**Crystals that contain hafnium: effective hole mass and effective electron mass**

The table below lists the effective hole mass and effective electron mass of 13 crystals that contain hafnium, all calculated with PBE in CP2K 2026.2. For the crystal structures we relied on a previous relaxation done with PBEsol.

```
crystal     structure  hole mass (mₑ)  electron mass (mₑ)
HfTi2SiO8        Pmmm             2.3               0.879
ZrHfTiSiO8       Imm2             1.8               1.344
Sr3HfSn2O9     P4/mmm             1.7               0.266
HfGe3O8          Immm             1.6               0.268
HfGeO4       P2_12_12             1.6               0.447
Sr2HfPbO6       Fm-3m             1.3               0.334
BaSrHfTiO6       Pmmm             1.3               0.657
Sr2HfSnO6       Fm-3m             1.2               0.356
Ba3Hf2SnO9     P4/mmm             1.2               0.433
Ba2HfTiO6       Fm-3m             1.1               0.621
ZrHfPb2O6        I4/m             0.7               0.287
Hf2SiN4          Imma             0.6               0.352
HfTiPb2O6         R3m             0.6               1.176
```

Comparing the effective hole mass with the effective electron mass does not show a clear pattern for these crystals. The 3 crystals that contain lead have a mean effective hole mass of 0.9 mₑ, compared with 1.4 mₑ for the others.